For 10 crystals that contain lead, we calculated the transverse speed of sound, band gap and Young's modulus with PBEsol in the unnamed code, and the results are gathered in the table below.

| crystal | structure | transverse speed of sound (km/s) | band gap (eV) | Young's modulus (GPa) |
|---|---|---|---|---|
| CsRbPb2Br6 | Pmn2_1 | 1.2 | 2.7 | 18.9 |
| PbTe | rock salt | 1.8 | 0.6 | 68.1 |
| ZnNiPb2 | P-3m1 | 1.6 | 0.0 | 74.0 |
| Sn3PbSe3S | P4/mmm | 2.2 | 0.0 | 78.1 |
| Pb2SeS | R-3m | 2.0 | 0.2 | 79.5 |
| Pb3SeS2 | Immm | 2.0 | 0.2 | 80.0 |
| In3Ru2Pb | Pmma | 2.3 | 0.0 | 135.3 |
| Nb2PbC | P6_3/mmc | 2.8 | 0.0 | 206.1 |
| Hf2SnPbO6 | P4/mmm | 3.0 | 2.0 | 222.2 |
| Si3GePb2C6 | P31m | 4.1 | 1.2 | 285.5 |

We find no clear connection between the band gap and the transverse speed of sound in these crystals.